Listed below are 6 crystals of space group I-42d that contain phosphorus together with their mean nearest-neighbour distance, density of states near the Fermi level and lattice parameter c. These values were obtained from PBEsol calculations in VASP.

| crystal | mean nearest-neighbour distance (Å) | DOS within 0.2 eV of the Fermi level (states/eV per atom) | c (Å) |
|---|---|---|---|
| CuSiP2 | 2.2444 | 0.53 | 10.241 |
| CuSnP2 | 2.3169 | 0.49 | 11.086 |
| CuGeP2 | 2.2603 | 0.48 | 10.486 |
| GeSnP2 | 2.4468 | 0.28 | 7.884 |
| SiSnP2 | 2.3933 | 0.12 | 7.644 |
| GePbP2 | 2.4712 | 0.04 | 7.973 |

The data indicate that mean nearest-neighbour distance and density of states near the Fermi level tend to move in opposite directions. A larger mean nearest-neighbour distance is mostly accompanied by a lower density of states near the Fermi level. This does not hold for CuSnP2 and CuGeP2. The mean nearest-neighbour distance is 2.3169 Å for CuSnP2 and 2.2603 Å for CuGeP2, whereas the density of states near the Fermi level is 0.49 states/eV per atom for CuSnP2 and 0.48 states/eV per atom for CuGeP2, so that the density of states near the Fermi level of CuSnP2 is higher. Going down the group for the one changing element, the density of states near the Fermi level varies without a consistent direction: CuSiP2 0.53 states/eV per atom, CuGeP2 0.48 states/eV per atom, CuSnP2 0.49 states/eV per atom.